Ionisation energy, electron affinity, energy above the bulk and minimum direct gap in sheets that contain copper from calculations

For 6 sheets that contain copper, the ionisation energy, electron affinity, energy above the bulk and minimum direct gap were calculated with PBE+D3(BJ). The calculations were done in Quantum ESPRESSO 7.5. The table shows the results.

| crystal | form | ionisation energy (eV) | electron affinity (eV) | energy above the bulk (J/m²) | minimum direct gap (eV) |
|---|---|---|---|---|---|
| GaCuBr4 | 3 layers | 5.18 | 4.86 | 0.257 | 0.344 |
| InCuP2Se6 | single layer | 4.99 | 4.39 | 0.367 | 0.597 |
| InCuTe2 | single layer | 4.56 | 3.75 | 0.469 | 0.818 |
| Al2Cu2Bi2S3Cl8 | 2 layers | 6.19 | 4.91 | 0.241 | 1.271 |
| CuTe2Cl | 3 layers | 5.00 | 4.46 | 0.470 | 0.653 |
| CuAuO4F2 | single layer | 6.98 | 5.93 | 0.255 | 1.093 |

Of all crystals in the table, CuTe2Cl has the highest energy above the bulk, at 0.470 J/m². Al2Cu2Bi2S3Cl8 has the lowest energy above the bulk, at 0.241 J/m². In most cases, a higher ionisation energy goes with a lower energy above the bulk. One exception can be seen when CuTe2Cl is compared with InCuP2Se6. CuTe2Cl has the higher ionisation energy, 5.00 eV against 4.99 eV. But its energy above the bulk is higher, 0.470 J/m² against 0.367 J/m².